I ran PBE calculations in Quantum ESPRESSO for 10 crystals that contain scandium. The table gives the resulting mean nearest-neighbour distance and band gap for each of them.

```
crystal           mean nearest-neighbour distance (Å)  band gap (eV)
Sc3Ga2InN6 (R3)                                2.0327           1.79
SrCaScVO6 (I-4)                                2.0347           1.59
ScTi3N4 (Pm-3m)                                2.1535           0.00
Sc4GaN5 (R3m)                                  2.0682           2.39
Sc2Pt (Pnma)                                   2.7001           0.00
ScZnGaO4 (Imma)                                2.0281           2.59
Sc2Pb (P6_3/mmc)                               3.0131           0.00
Sc3AlN4 (Pmmm)                                 2.1728           0.35
LaYSc2O6 (R32)                                 2.1331           3.98
ScInN2 (Cmmm)                                  2.2586           1.02
```

Of all entries, Sc2Pb has the largest mean nearest-neighbour distance, at 3.0131 Å, and ScZnGaO4 the smallest, at 2.0281 Å. I see a tendency for band gap and mean nearest-neighbour distance to move in opposite directions, with some exceptions. Among the exceptions I count LaYSc2O6 and Sc3Ga2InN6. Here the crystal with the larger band gap, LaYSc2O6 (3.98 eV against 1.79 eV), has the larger mean nearest-neighbour distance (2.1331 Å against 2.0327 Å).